Properties of films with (010) faces that contain chlorine: mean nearest-neighbour distance and ionisation energy

For each of 10 films with (010) faces that contain chlorine, the table records the mean nearest-neighbour distance and ionisation energy as calculated with PBEsol in GPAW.

```
crystal         crystal structure                               film  mean nearest-neighbour distance (Å)  ionisation energy (eV)
SrCl2(010)                      –            13 Å, Cl at the surface                                2.833                   7.527
Sr2Cl3F(010)                    –             13 Å, F at the surface                                2.696                   6.458
Si3GeCl(010)                    –  13 Å, H-capped, Cl at the surface                                2.259                   5.672
CaCl2(010)                   Pnnm                             16.0 Å                                2.689                   7.824
Si2Ge2Cl(010)                   –  13 Å, H-capped, Cl at the surface                                2.269                   5.583
AgBi2S3Cl(010)             P2_1/m                              4.0 Å                                2.467                   5.430
BaCSNCl(010)               P2_1/m                              6.9 Å                                1.962                   5.415
Sr2BrCl3(010)                   –            13 Å, Br at the surface                                2.868                   7.186
BaCl2(010)                   Pnma                              4.7 Å                                3.016                   7.813
Bi4PClO4(010)                C2/m                              7.7 Å                                2.272                   4.557
```

The ionisation energy is highest for CaCl2(010) and lowest for Bi4PClO4(010), the two values being 7.824 eV and 4.557 eV. A larger mean nearest-neighbour distance generally goes with a higher ionisation energy in this table, with some exceptions.

The tendency does not hold for Sr2BrCl3(010) and CaCl2(010). With a mean nearest-neighbour distance of 2.868 Å, Sr2BrCl3(010) exceeds CaCl2(010) (2.689 Å), while its ionisation energy of 7.186 eV is lower than the 7.824 eV of CaCl2(010). Although the mean nearest-neighbour distance of Sr2Cl3F(010) (2.696 Å) is close to that of CaCl2(010) (2.689 Å), the ionisation energy is 6.458 eV for the one and 7.824 eV for the other. The 3 crystals that contain strontium have a mean ionisation energy of 7.057 eV, against 6.042 eV for the others.